**Volume per atom and formation energy for crystals of space group Immm**

This table holds calculated volume per atom and formation energy for 8 crystals of space group Immm. The method was PET-OMat-S, and the program was UPET 0.3.1. The column of mean atomic mass needs no calculation. The formula fixes it.

```
crystal   volume per atom (Å³)  mean atomic mass (u)  formation energy (eV/atom)
MnFeCo2                 11.516                    57                        0.04
Co2Ir                   11.935                   103                        0.04
Ta6NbC7                 11.253                    90                       −0.63
ZrNbB4                   9.792                    38                       −0.86
ReW3                    15.898                   184                        0.04
Ti3Mo2N5                 9.829                    41                       −1.15
Zn2Cu3                  12.700                    64                       −0.08
NiIr2                   13.354                   148                       −0.02
```

A larger volume per atom usually goes with a higher mean atomic mass in this table. MnFeCo2 goes against this. Its volume per atom is larger than that of Ta6NbC7 (11.516 Å³ against 11.253 Å³). Yet its mean atomic mass is lower (57 u against 90 u).